**Crystals that contain oxygen: bulk modulus and elastic constant C44**

For 12 crystals that contain oxygen I ran rigid-ion Morse calculations in LAMMPS 22 Jul 2025. The table shows the resulting bulk modulus and elastic constant C44. The mean atomic mass isn't a calculated result. It follows directly from the formula.

```
crystal      structure  bulk modulus (GPa)  mean atomic mass (u)  C44 (GPa)
Ca2MgO3          P-3m1               130.5                  25.4         87
Cr3FeO6             R3               235.5                  30.8        126
Sc4Zr2TiO12        R-3               221.2                  31.7        127
ZrTiO4            R-3m               260.6                  33.8        226
GeO2              Pa-3               296.7                  34.9        120
BaSrTi2O6        Fm-3m               165.3                  41.7        128
GeSnO4           F-43m                93.0                  42.6         32
MnZnSn2O6           R3               139.0                  45.4         44
Sr3ZnO4          Pm-3m                81.7                  49.0         34
SrO          rock salt                76.1                  51.8         28
Ba2GeSnO6       P4/mmm               167.1                  56.2        121
Ba4CaSn5O15     P4/mmm               154.7                  56.9         90
```

Crystals with a higher bulk modulus mostly have a higher elastic constant C44 as well, though not in every case. It doesn't hold for every pair. For GeO2 I get a bulk modulus of 296.7 GPa and an elastic constant C44 of 120 GPa, for BaSrTi2O6 a bulk modulus of 165.3 GPa and an elastic constant C44 of 128 GPa, so GeO2 has the higher bulk modulus but its elastic constant C44 is lower. GeO2 has the highest bulk modulus in the table at 296.7 GPa, and SrO has the lowest bulk modulus at 76.1 GPa.